Point defects in crystals that contain oxygen: maximum atomic spin moment and maximum gap near the Fermi level

The table lists maximum atomic spin moment and maximum gap near the Fermi level for 13 point defects in crystals that contain oxygen, calculated with LAK in VASP. Geometry relaxation was done separately, with PBEsol.

```
crystal     crystal structure                            defect  max. spin moment of an atom (μB)  max. gap near the Fermi level (eV)
Si2SnO6                  C2/c      Sn vacancy, cell of 35 atoms                              0.89                                 3.3
Zr3HfO8                 I-42m        Nb-doped, cell of 24 atoms                              0.86                                 3.3
ZrHfO4                  I-4m2                             25% F                              0.69                                 4.1
ZrO2                 P4_2/nmc      Zr vacancy, cell of 23 atoms                              0.68                                 3.0
Ta2NbVO10                  Pm                              5% N                              0.61                                 1.7
ScGaO3                   C2/m                           16.7% N                              0.59                                 1.7
AlRhO3               P6_3/mmc                           16.7% N                              0.56                                 1.9
Ba2SiO4                  Pnma        La-doped, cell of 28 atoms                              0.43                                 4.5
CaMg4O5                  R-3m                           6.67% P                              0.33                                 3.4
Y2TeO6                    R-3  H interstitial, cell of 37 atoms                              0.23                                 2.1
SiO2                 P4_12_12                           12.5% B                              0.22                                 5.7
ScInCdO4                  R3m        Cl-doped, cell of 28 atoms                              0.17                                 1.8
Ba2SrSn3O9             P4/mmm        Ga-doped, cell of 30 atoms                              0.15                                 2.3
```

Of the crystals listed, the Sn vacancy in Si2SnO6 has the largest maximum atomic spin moment and Ga-doped Ba2SrSn3O9 the smallest. Sorting by maximum atomic spin moment gives no clear pattern in maximum gap near the Fermi level.